# Maximum atomic spin moment, band gap on the k-point mesh and formation energy of crystals of four elements

The table below lists the maximum atomic spin moment, band gap on the k-point mesh and formation energy of 19 crystals of four elements, calculated with PBE+U in VASP 6.6.1. A gap below 0.1 eV counts as zero.

| crystal | structure | max. spin moment of an atom (μB) | gap on the k-point mesh (eV) | formation energy (eV/atom) |
|---|---|---|---|---|
| Rb2MnFeF6 | P4/mmm | 4.7 | 3.6 | −2.91 |
| Zr2FeAgF11 | C2/m | 3.8 | 3.4 | −3.44 |
| Na2CrO2F | P-3m1 | 3.0 | 3.1 | −2.47 |
| VNiOF5 | P3_2 | 1.8 | 2.9 | −2.59 |
| NaCrFeF6 | P1 | 3.8 | 2.6 | −2.92 |
| K3MgCo2F9 | P4/mmm | 2.8 | 2.5 | −2.95 |
| Mg2ZnCo2O5 | P1 | 2.7 | 2.2 | −2.06 |
| Rb2Na4Ni2O5 | P4_2/mnm | 1.6 | 2.0 | −1.32 |
| Ca2CoMoO6 | I4/m | 2.7 | 1.7 | −2.50 |
| Ca2VTl3O6 | Fddd | 0.0 | 1.7 | −2.08 |
| TaCoPbO5 | C2/c | 3.0 | 1.0 | −2.25 |
| KLi2CrO3 | Pnma | 3.0 | 0.7 | −1.92 |
| Sr4TiCr2O10 | Imm2 | 2.0 | 0.7 | −2.95 |
| K3MnCuO4 | Cmcm | 3.8 | 0.7 | −1.60 |
| Mn4CoNi3O12 | C2/m | 3.1 | 0.5 | −1.45 |
| La8CoNi3O17 | C2 | 1.7 | 0.3 | −3.01 |
| Ga2Tl2Co2O9 | Pbam | 0.0 | 0.0 | −1.44 |
| Cs3MnCu2F9 | P4/mmm | 4.6 | 0.0 | −2.52 |
| LaGdSiP9 | P2_1/m | 6.9 | 0.0 | −0.46 |

The maximum atomic spin moment does not follow the band gap on the k-point mesh in any clear way here. Among the 13 crystals that contain oxygen, the maximum atomic spin moment averages 2.2 μB, while the others average 4.4 μB.